### Table of density and Young's modulus: crystals that contain lead

This table holds density and Young's modulus of 12 crystals that contain lead, all worked out by calculation in UPET 0.3.1 with PET-OMAD-S.

| crystal | structure | density (g/cm³) | Young's modulus (GPa) |
|---|---|---|---|
| NaAuPb | Fmmm | 9.78 | 28.6 |
| SrPb3 | Cu3Au type | 9.75 | 42.1 |
| SnPb2C | P3m1 | 9.05 | 23.3 |
| SiPb9 | R3m | 8.06 | 26.1 |
| SnPb3Te3Se | P4/mmm | 7.88 | 51.3 |
| CdPb3F8 | Pm-3m | 7.67 | 61.1 |
| MgSnPb4Se6 | P2/m | 7.48 | 63.3 |
| MgPb3Se4 | Pm-3m | 7.45 | 65.7 |
| MgPb3S4 | R-3m | 6.82 | 68.4 |
| SrPb3S4 | Pm-3m | 6.70 | 69.7 |
| Si5PbN8 | F-43m | 5.84 | 427.2 |
| Si3Ge4Pb | P-43m | 5.16 | 78.9 |

- Of the crystals listed, NaAuPb has the highest density (9.78 g/cm³). The lowest belongs to Si3Ge4Pb (5.16 g/cm³).
- Crystals with a higher Young's modulus mostly have a lower density.
- NaAuPb goes against this. Its Young's modulus is higher than that of SnPb2C (28.6 GPa against 23.3 GPa), yet its density is higher (9.78 g/cm³ against 9.05 g/cm³).
- Taking the 3 crystals that contain silicon, the density averages 6.35 g/cm³, against 8.06 g/cm³ for the remainder.